**Distance to the site's neighbours and change in volume per atom of point defects in crystals that contain zinc**

Collected below are 10 point defects in crystals that contain zinc and their distance to the site's neighbours and change in volume per atom, each value the result of a PET-OMat-S calculation in UPET 0.3.1.

```
crystal    crystal structure                                            defect  mean distance to neighbours (Å)  change in volume (%)
Mg3ZnO4                Pm-3m                                           12.5% N                             2.13                   0.6
MgZnO2                  P3m1                                          16.7% Al                             1.88                   1.3
ZnAl                    R-3m                        Pb-doped, cell of 32 atoms                             3.02                   4.4
MgZnSe2               P6_3mc                                            25% Cu                             2.46                  -1.4
ZnSe                wurtzite  5.56% Cu, +2% biaxial strain in the (0001) plane                             2.44                  -0.3
ZnTe                wurtzite                        Cr-doped, cell of 36 atoms                             2.71                   0.3
ZnAl2                  P-3m1  5.56% Ga, −3% biaxial strain in the (0001) plane                             2.83                   0.3
ZnO                   P6_3mc                                          6.25% Cu                             2.01                  -0.2
Zn3HgS4                   Pm   16.7% Al, +2% biaxial strain in the (010) plane                             2.33                   1.1
Zn3HgSeS3               P3m1                        Au-doped, cell of 32 atoms                             2.56                  -1.3
```

Looking at distance to the site's neighbours alone, Pb-doped ZnAl leads with 3.02 Å, and MgZnO2 with 16.7% Al trails with 1.88 Å. Whatever connection there may be between distance to the site's neighbours and change in volume per atom, it does not show up in these numbers.